Density and mean nearest-neighbour distance of crystals of space group Imm2

This table covers 10 crystals of space group Imm2. Its columns give the density and mean nearest-neighbour distance. The numbers come from PET-MAD-S 1.6 calculations run in UPET. The mean atomic mass was not computed by the program. It is simply worked out from the formula.

| crystal | density (g/cm³) | mean atomic mass (u) | mean nearest-neighbour distance (Å) |
|---|---|---|---|
| Al2BAs3 | 4.1 | 48 | 2.2233 |
| SiC3 | 3.3 | 16 | 1.6261 |
| Zn2BeSeS2 | 4.2 | 47 | 2.2056 |
| Sc2GeTe2S2 | 4.5 | 69 | 2.5741 |
| Be3CdHgSe5 | 5.7 | 73 | 2.3447 |
| Hg5Te4S | 7.7 | 155 | 2.7343 |
| SbAsTe2Se | 6.2 | 106 | 2.8772 |
| Al6InSb5As2 | 4.3 | 74 | 2.6117 |
| In2BSb3 | 5.9 | 101 | 2.4736 |
| WMo2TeO12 | 5.3 | 43 | 1.8472 |

The mean atomic mass and the mean nearest-neighbour distance tend to move together. Where the mean atomic mass is higher, the mean nearest-neighbour distance is usually larger too. A few crystals may not follow this. Not every crystal follows this trend. Compare Be3CdHgSe5 with Sc2GeTe2S2. Be3CdHgSe5 has the higher mean atomic mass of the two, 73 u against 69 u. Yet its mean nearest-neighbour distance is smaller, 2.3447 Å against 2.5741 Å.